## Calculated maximum zone-centre phonon frequency without LO shift and effective electron mass for crystals that contain selenium

Calculations with PBE in the unnamed code gave the maximum zone-centre phonon frequency without LO shift and effective electron mass for 15 crystals that contain selenium, which are tabulated below.

| crystal | max. phonon at Γ, no LO shift (cm⁻¹) | electron mass (mₑ) |
|---|---|---|
| Mg2TeSe (P-6m2) | 328.52 | 0.32 |
| Rb5NaSe3 (P-62m) | 220.93 | 0.27 |
| Pb6TeSe5 (P3m1) | 141.84 | 0.23 |
| Mg5ZnSe6 (R3) | 290.56 | 0.18 |
| GeSn2Te2Se (P3m1) | 155.38 | 0.37 |
| K3PSe2S2 (Fmm2) | 527.42 | 0.91 |
| ZnPbTeSe (R3m) | 175.69 | 0.45 |
| Mg2Pb2TeSe3 (P3m1) | 277.02 | 0.67 |
| La4Se3N2 (Pnnm) | 492.36 | 1.08 |
| RbMg2AsSe (I-4m2) | 308.65 | 0.14 |
| GePb4Te2Se3 (Cm) | 173.02 | 0.18 |
| NaLuSeS (I4_1md) | 252.09 | 0.37 |
| Rb5AuSe3 (P-62m) | 146.49 | 0.25 |
| Pb6TeSe4S (P-6m2) | 183.17 | 0.25 |
| MgZnSe2 (P3m1) | 280.62 | 0.13 |

The values gave no indication of a clear link between the maximum zone-centre phonon frequency without LO shift and the effective electron mass. The crystals Mg2Pb2TeSe3 and MgZnSe2 had nearly the same maximum zone-centre phonon frequency without LO shift (277.02 cm⁻¹ and 280.62 cm⁻¹) but clearly different values of effective electron mass (0.67 mₑ and 0.13 mₑ). The calculations placed La4Se3N2 at the top of the range in effective electron mass, with 1.08 mₑ, and MgZnSe2 at the bottom, with 0.13 mₑ.